The table that follows reports the elastic constant C12 and band gap of 16 crystals that contain calcium, each calculated with HSE06 in the unnamed plane-wave code.

```
crystal,structure,C12 (GPa),band gap (eV)
CaYFe2O5,P4/mmm,177.9,0.00
Ba4CaO5,I4/m,51.9,3.52
Ca2GaAgSe4,I-42m,36.8,2.30
CaAl2Te4,P-42m,32.9,1.96
CaGeO3,cubic perovskite,128.9,2.81
Ca6SiGeO2,P4/mmm,27.0,0.48
Ca2AlRuO6,Fm-3m,119.9,1.77
Ca2AuBrO2,R-3m,47.1,4.07
BaSr2CaSb2O,I4mm,21.9,1.51
CaPbO3,R-3,114.7,2.95
BaCa3Sb2O,I4mm,29.1,1.39
CaSiO3,cubic perovskite,169.7,5.90
CaMnF6,Fm-3m,14.4,5.57
Sr4CaO5,I4/m,54.6,4.88
CaSiF6,Fm-3m,15.2,9.67
Ca2ScBiO6,R-3,115.3,4.07
```

The data give no clear sign that the band gap depends on the elastic constant C12 in this set. The mean elastic constant C12 is 88.2 GPa among the 12 crystals that contain oxygen and 24.8 GPa among the rest.